### Band gaps for crystals that contain phosphorus

The table lists band gaps for 6 crystals that contain phosphorus, calculated with LDA in FLEUR. Before these calculations, all structures had been relaxed with r2SCAN+rVV10. Mean atomic masses are taken from the formulas, not from the calculations.

```json
[
  {"crystal": "ScPbPI2 (P-6m2)", "band gap (eV)": 0.87, "mean atomic mass (u)": 107.39},
  {"crystal": "BP (R3m)", "band gap (eV)": 0.75, "mean atomic mass (u)": 20.89},
  {"crystal": "GaBAsP (R3m)", "band gap (eV)": 0.59, "mean atomic mass (u)": 46.61},
  {"crystal": "InSbAsP (R3m)", "band gap (eV)": 0.00, "mean atomic mass (u)": 85.62},
  {"crystal": "SnPBr (P3m1)", "band gap (eV)": 0.51, "mean atomic mass (u)": 76.53},
  {"crystal": "B2PN (P-6m2)", "band gap (eV)": 0.38, "mean atomic mass (u)": 16.65}
]
```

The largest band gap belongs to ScPbPI2, at 0.87 eV. The smallest belongs to InSbAsP, at 0.00 eV. For these crystals, mean atomic mass and band gap are not related in any evident way.

Band gaps from LDA are usually underestimated relative to measurement. These calculations do not show whether all of these crystals can be made. Some exist only on paper.